For 9 crystals that contain lithium, the table gives the effective electron mass and volume per atom as calculated with r2SCAN. The calculations were run in the unnamed plane-wave code.

```
crystal      structure  electron mass (mₑ)  volume per atom (Å³)
Li6SiSn2F18         P3               0.965                10.771
Li2SiF6           P321               0.657                 9.635
NaLiCO3       P6_3/mmc               0.728                11.774
Na3LiC2O6        P-6m2               0.667                11.910
Li6Si2SnF18         P3               1.559                10.209
LiScRhSb         F-43m               0.480                16.440
LiLuRhSb         F-43m               0.325                17.413
Li2GeF6           P321               0.806                10.264
Li9Sb2As          Immm               0.365                16.502
```

Looking down the columns, the crystals with the larger effective electron mass usually have the smaller volume per atom. Li6SiSn2F18 and Li2SiF6 go against this. The effective electron mass of Li6SiSn2F18 is larger (0.965 mₑ against 0.657 mₑ), but its volume per atom is larger than that of Li2SiF6 (10.771 Å³ against 9.635 Å³). The smallest volume per atom belongs to Li2SiF6, at 9.635 Å³. The largest belongs to LiLuRhSb, at 17.413 Å³.